Here we look at 6 crystals of space group Cmmm. Their net spin moment per atom, density, degree of spin polarisation near the Fermi level and mean nearest-neighbour distance were calculated with PBE, using VASP, and are given in the table.

\begin{tabular}{lrrrr}
\hline
crystal & net moment per atom (μB) & density (g/cm³) & degree of spin polarisation (\%) & mean nearest-neighbour distance (Å) \\
\hline
IrSnO4 & 0.088 & 8.71 & 7.04 & 2.03 \\
GdGa2Cu & 1.789 & 7.82 & 7.75 & 2.61 \\
HfVCo4Si4 & 0.109 & 7.39 & 11.43 & 2.34 \\
MnZnH4 & 0.483 & 4.26 & 26.93 & 1.76 \\
CrSnS4 & 0.352 & 3.97 & 69.66 & 2.40 \\
Ni5Pt & 0.597 & 11.50 & 75.41 & 2.51 \\
\hline
\end{tabular}

GdGa2Cu comes out with the largest mean nearest-neighbour distance in the table, 2.61 Å, while MnZnH4 has the smallest, 1.76 Å. Most of the time, the crystals whose mean nearest-neighbour distance is larger are also the ones whose net spin moment per atom is larger. HfVCo4Si4 and MnZnH4 depart from this pattern. The mean nearest-neighbour distance is larger for HfVCo4Si4 (2.34 Å) than for MnZnH4 (1.76 Å), yet the net spin moment per atom of HfVCo4Si4, at 0.109 μB, is smaller than the 0.483 μB found for MnZnH4.